# A table of formation energy, lattice parameter a, lattice parameter b and maximum zone-centre phonon frequency without LO shift for crystals of space group Cmcm that contain boron

For 6 crystals of space group Cmcm that contain boron we list here the formation energy, lattice parameter a, lattice parameter b and maximum zone-centre phonon frequency without LO shift, which were obtained from calculations with MACE-MPA-0, carried out in MACE 0.3.16.

| crystal | formation energy (eV/atom) | a (Å) | b (Å) | max. phonon at Γ, no LO shift (cm⁻¹) |
|---|---|---|---|---|
| MoB | -0.5112 | 3.1574 | 8.5360 | 674.82 |
| Mo3B | -0.2003 | 3.1305 | 9.0267 | 450.87 |
| NiB | -0.2500 | 2.9953 | 7.2887 | 694.09 |
| CoNi2B3 | -0.2748 | 2.9312 | 7.2813 | 725.67 |
| Fe2NiB3 | -0.3088 | 2.8643 | 7.4612 | 696.82 |
| Mn3B | -0.3355 | 2.7421 | 8.2765 | 520.26 |

The maximum zone-centre phonon frequencies without LO shift range from 450.87 cm⁻¹ for Mo3B up to 725.67 cm⁻¹ for CoNi2B3. The maximum zone-centre phonon frequency without LO shift and the lattice parameter b tend to run in opposite directions: where the maximum zone-centre phonon frequency without LO shift is higher, the lattice parameter b is mostly smaller. A departure from this tendency is seen for MoB and Mn3B. Of the two, MoB has the higher maximum zone-centre phonon frequency without LO shift, 674.82 cm⁻¹ compared with 520.26 cm⁻¹, whereas its lattice parameter b, 8.5360 Å, is larger than the 8.2765 Å of Mn3B.